# Tabulated net spin moment per atom, density of states near the Fermi level and degree of spin polarisation near the Fermi level for crystals that contain rhodium

For 9 crystals that contain rhodium, the net spin moment per atom, density of states near the Fermi level and degree of spin polarisation near the Fermi level were computed with FLEUR using PBE. The values are collected in the table below. Strictly speaking, the mean atomic mass is not an outcome of the calculations but a consequence of the composition given by the formula.

| crystal | structure | net moment per atom (μB) | mean atomic mass (u) | DOS within 0.2 eV of the Fermi level (states/eV per atom) | degree of spin polarisation (%) |
|---|---|---|---|---|---|
| CuRh | WC type | 0.15 | 83 | 1.43 | 14.04 |
| Ni2Cu3Rh3 | R-3m | 0.26 | 77 | 1.43 | 24.95 |
| NiCuRh | P3m1 | 0.36 | 75 | 1.17 | 34.42 |
| CuRh | CsCl type | 0.50 | 83 | 1.24 | 30.90 |
| CoRh | P3m1 | 0.93 | 81 | 1.36 | 10.75 |
| MnRh2Ge | Heusler | 1.17 | 83 | 0.51 | 14.84 |
| Co2Rh | CdI2 type | 1.35 | 74 | 1.24 | 45.79 |
| Fe2NiRh | P4/mmm | 1.88 | 68 | 1.00 | 72.72 |
| MnRh | CsCl type | 2.04 | 79 | 0.81 | 80.12 |

Where the degree of spin polarisation near the Fermi level is higher, the net spin moment per atom is usually larger too. A comparison of Ni2Cu3Rh3 with CoRh runs the other way. With 24.95 % against 10.75 %, the degree of spin polarisation near the Fermi level of Ni2Cu3Rh3 is higher, while its net spin moment per atom, 0.26 μB against 0.93 μB, is smaller. Another departure concerns NiCuRh, whose degree of spin polarisation near the Fermi level of 34.42 % is higher than the 14.84 % of MnRh2Ge. Even so, the net spin moment per atom of NiCuRh (0.36 μB) is smaller than that of MnRh2Ge (1.17 μB). At the upper end of the degree of spin polarisation near the Fermi level values stands MnRh with 80.12 %. The lower end is held by CoRh, with 10.75 %.